For 7 crystals that contain manganese, we calculated the maximum atomic spin moment, Fermi velocity and degree of spin polarisation near the Fermi level with BLYP, using Quantum ESPRESSO, and the results are collected in the table below. All structures had previously been relaxed with PBEsol, a different method from the one used for the properties. The mean atomic mass in the table is not a calculated result, but follows directly from the chemical formula.

\begin{tabular}{lrrrrr}
\hline
crystal & structure & max. spin moment of an atom (μB) & mean Fermi velocity (×10⁵ m/s) & degree of spin polarisation (\%) & mean atomic mass (u) \\
\hline
MnCrSeS & P3m1 & 3.6 & 1.346 & 15 & 54.5 \\
MnMoSeS & P3m1 & 1.9 & 3.424 & 10 & 65.5 \\
MnWSeS & P3m1 & 3.1 & 3.553 & 0 & 87.5 \\
MnGa2Ru & P4/mmm & 2.5 & 3.915 & 36 & 73.9 \\
MnBiSeS & P3m1 & 2.7 & 3.867 & 26 & 93.7 \\
MnGa2Ir & P4/mmm & 2.4 & 5.590 & 11 & 96.7 \\
MnNi & CsCl type & 3.4 & 3.349 & 69 & 56.8 \\
\hline
\end{tabular}

There is a broad tendency for the Fermi velocity to be higher in crystals whose mean atomic mass is higher. An exception is MnWSeS: its mean atomic mass is higher than that of MnGa2Ru (87.5 u against 73.9 u), yet its Fermi velocity is lower (3.553 ×10⁵ m/s against 3.915 ×10⁵ m/s).